Computed values: change in volume per atom, gap between filled and empty levels and maximum atomic spin moment of point defects in crystals that contain silicon

Quantum ESPRESSO was used with PBEsol to calculate the change in volume per atom, gap between filled and empty levels and maximum atomic spin moment of 11 point defects in crystals that contain silicon. The table gives the results.

<table>
<tr><th>crystal</th><th>crystal structure</th><th>defect</th><th>change in volume (%)</th><th>gap between filled and empty levels (eV)</th><th>max. spin moment of an atom (μB)</th></tr>
<tr><td>Si3Sn3N8</td><td>Pm</td><td>B-doped, cell of 28 atoms</td><td>-2.6</td><td>0.000</td><td>0.15</td></tr>
<tr><td>HfSi3O8</td><td>C2/m</td><td>6.25% N</td><td>0.6</td><td>1.110</td><td>0.60</td></tr>
<tr><td>Y2Si2O7</td><td>C2/m</td><td>Al-doped, cell of 33 atoms</td><td>1.6</td><td>0.042</td><td>0.29</td></tr>
<tr><td>SiGeO4</td><td>Cm</td><td>16.7% B</td><td>-4.2</td><td>0.204</td><td>0.23</td></tr>
<tr><td>SiCO4</td><td>P1</td><td>B-doped, cell of 24 atoms</td><td>2.7</td><td>0.160</td><td>0.16</td></tr>
<tr><td>SiO2</td><td>P3_221</td><td>16.7% Ga</td><td>3.4</td><td>0.030</td><td>0.16</td></tr>
<tr><td>Li2SiO3</td><td>Cmc2_1</td><td>B-doped, cell of 36 atoms</td><td>-2.5</td><td>0.370</td><td>0.30</td></tr>
<tr><td>Si3GeO8</td><td>C2/m</td><td>4.17% N</td><td>0.6</td><td>0.632</td><td>0.53</td></tr>
<tr><td>Si2GeN4</td><td>I-42d</td><td>Al-doped, cell of 28 atoms</td><td>1.6</td><td>0.000</td><td>0.08</td></tr>
<tr><td>Mg2SiO4</td><td>spinel</td><td>25% Ga</td><td>3.0</td><td>0.000</td><td>0.13</td></tr>
<tr><td>Sc2Si2O7</td><td>C2/m</td><td>16.7% Pb</td><td>2.6</td><td>0.204</td><td>0.15</td></tr>
</table>

For HfSi3O8 with 6.25% N, the maximum atomic spin moment is 0.60 μB. No other crystal here reaches that. At the other end stands Al-doped Si2GeN4, with 0.08 μB. Where the gap between filled and empty levels is larger, the maximum atomic spin moment is mostly larger too. Sc2Si2O7 with 16.7% Pb is an exception. Its gap between filled and empty levels is larger than that of Al-doped Y2Si2O7, 0.204 eV against 0.042 eV. Yet its maximum atomic spin moment is smaller, 0.15 μB against 0.29 μB.